Computed values for crystals of two elements: Debye temperature, bulk modulus, linear thermal expansion coefficient at 300 K and volume per atom

The table below gives the Debye temperature, bulk modulus, linear thermal expansion coefficient at 300 K and volume per atom of 8 crystals of two elements, calculated with LDA in VASP 6.6.1. Calculations with LDA typically underestimate volumes by a small amount, leading to densities that are slightly too high.

```
crystal,structure,elastic Debye temperature (K),bulk modulus (GPa),linear thermal expansion at 300 K (×10⁻⁶/K),volume per atom (Å³)
MnFe,P4/mmm,663.23,340.71,8.75,9.8
HgF2,fluorite,209.19,120.20,17.63,13.6
HfIr3,Cu3Au type,388.96,326.01,6.23,14.9
AuPd,P4/mmm,246.19,211.71,10.47,15.4
K2S,antifluorite,246.98,23.69,22.70,31.1
BePd,CsCl type,439.01,206.86,10.35,10.7
KW3,Fm-3m,257.20,187.01,10.44,16.8
BaH2,fluorite,261.16,33.19,8.46,19.7
```

The linear thermal expansion coefficient at 300 K ranges from 6.23 ×10⁻⁶/K for HfIr3 to 22.70 ×10⁻⁶/K for K2S. Crystals with a higher Debye temperature tend to have a smaller linear thermal expansion coefficient at 300 K. MnFe is an exception: its Debye temperature is higher than that of HfIr3 (663.23 K against 388.96 K), yet its linear thermal expansion coefficient at 300 K is larger (8.75 ×10⁻⁶/K against 6.23 ×10⁻⁶/K). With Debye temperatures of 246.19 K and 246.98 K, AuPd and K2S are hardly distinguishable by Debye temperature, yet the linear thermal expansion coefficient at 300 K is 10.47 ×10⁻⁶/K for the one and 22.70 ×10⁻⁶/K for the other.